Listed below are 14 films that contain bismuth together with their electron affinity and mean nearest-neighbour distance, each obtained from an r2SCAN calculation in the unnamed code.

| crystal | crystal structure | film | electron affinity (eV) | mean nearest-neighbour distance (Å) |
|---|---|---|---|---|
| La5Bi5Se2O18(001) | – | 10 Å, Se at the surface | 5.4 | 2.17 |
| In3BiS6(010) | P2_1/m | 5.8 Å | 4.8 | 2.45 |
| Cd2Ag3BiO6(010) | C2/m | 5.1 Å | 4.7 | 2.09 |
| BiSb2I2Br(100) | P2_1 | 8.7 Å | 4.2 | 2.82 |
| CdSiBi2(110) | I-42d | 11.5 Å | 4.1 | 2.72 |
| GaBi(110) | zinc blende | 13.4 Å | 4.1 | 2.74 |
| GaInBiAs(11-20) | R3m | 13.2 Å | 4.1 | 2.57 |
| TlBi(110) | zinc blende | 4.8 Å | 3.9 | 2.96 |
| KBiS2(10-10) | R-3m | 3.6 Å | 3.9 | 2.70 |
| Ge2BiSbTe5(010) | Cm | 6.1 Å | 3.7 | 2.77 |
| InBiO3(11-20) | R3c | 11.7 Å | 3.4 | 2.12 |
| YSc3In3Bi2N9(010) | – | 7 Å, Bi at the surface | 2.9 | 2.27 |
| CaZnBiF(100) | P4/nmm | 4.2 Å | 2.7 | 2.42 |
| Sr2ZnBiP(010) | P2_1/m | 4.5 Å | 2.7 | 2.55 |

The 3 crystals that contain oxygen have a mean electron affinity of 4.5 eV, against 3.7 eV for the rest. Within this set, knowing the electron affinity of a crystal says little about its mean nearest-neighbour distance.